### A look at crystals of space group Pm-3m through their mean nearest-neighbour distance, density and shear modulus

None of the numbers in this table were measured. They are the mean nearest-neighbour distance, density and shear modulus of 10 crystals of space group Pm-3m, computed with PBE in VASP.

| crystal | mean nearest-neighbour distance (Å) | density (g/cm³) | shear modulus (GPa) |
|---|---|---|---|
| Ga3AlN4 | 2.11 | 6.425 | 152.53 |
| Zr3HfN4 | 2.29 | 8.777 | 150.84 |
| YGa3N4 | 2.26 | 6.401 | 99.53 |
| Y4P3S | 2.82 | 4.470 | 61.31 |
| Ge4Te3S | 2.95 | 5.713 | 41.87 |
| Sn4AsP3 | 2.83 | 5.913 | 36.75 |
| Cd4SeS3 | 2.78 | 6.020 | 32.38 |
| Ba4TeSe3 | 3.39 | 4.886 | 19.83 |
| Ca3GeAs | 2.98 | 2.667 | 18.85 |
| Na4BrCl3 | 2.89 | 2.396 | 13.52 |

Of all the crystals in the table, Ga3AlN4 has the highest shear modulus, at 152.53 GPa, and Na4BrCl3 has the lowest, at 13.52 GPa. Crystals with a higher shear modulus tend to have a higher density as well.

Compare Y4P3S and Cd4SeS3: the shear modulus is higher for Y4P3S (61.31 GPa, against 32.38 GPa), while the density is lower (4.470 g/cm³, against 6.020 g/cm³). The 3 crystals that contain nitrogen have a mean shear modulus of 134.30 GPa, while the rest average 32.07 GPa.